## Computed formation energy and lattice parameter a for selected crystals with the antifluorite structure

Using SevenNet with SevenNet-0, the formation energy and lattice parameter a were calculated for each of 7 crystals with the antifluorite structure, and the table records the results.

```
crystal  formation energy (eV/atom)   a (Å)
Li2S                         -1.312  5.7218
Al2Ni                        -0.523  5.6287
Al2Au                        -0.449  6.0642
Ir2P                         -0.410  5.5952
In2Au                        -0.248  6.6899
Mg2Si                        -0.108  6.3631
In2Sn                        -0.013  7.2611
```

Reading down the column, we found the highest formation energy for In2Sn (-0.013 eV/atom) and the lowest formation energy for Li2S (-1.312 eV/atom). When the crystals were compared by lattice parameter a and by formation energy, a larger lattice parameter a was mostly matched by a higher formation energy. For Li2S compared with Ir2P, the tendency was reversed. The lattice parameter a was 5.7218 Å against 5.5952 Å, while the formation energy was -1.312 eV/atom against -0.410 eV/atom, so Li2S had the larger lattice parameter a and still the lower formation energy.